## Computed lattice parameter a and density of crystals of the WC type

Here 8 crystals of the WC type are listed with lattice parameter a and density. These values were calculated in the unnamed code with r2SCAN+SOC.

```
crystal  a (Å)  density (g/cm³)
RuMo      2.75             11.3
WN        2.85             16.1
TaN       2.94             15.0
WP        3.23             12.3
MoP       3.24              7.3
TaP       3.31             11.2
NbP       3.33              6.4
ZrTe      3.81              7.5
```

The density ranges from 6.4 g/cm³ for NbP to 16.1 g/cm³ for WN. Where the lattice parameter a is larger, the density is usually lower.

The tendency fails for TaN and RuMo. The lattice parameter a is 2.94 Å for TaN and 2.75 Å for RuMo. The density is 15.0 g/cm³ for TaN and 11.3 g/cm³ for RuMo, so that of TaN is higher. The crystals WP and MoP have nearly the same lattice parameter a, 3.23 Å and 3.24 Å. Their density differs clearly, with 12.3 g/cm³ for WP and 7.3 g/cm³ for MoP. Crystals that contain phosphorus number 4. Their density averages 9.3 g/cm³. The rest average 12.5 g/cm³.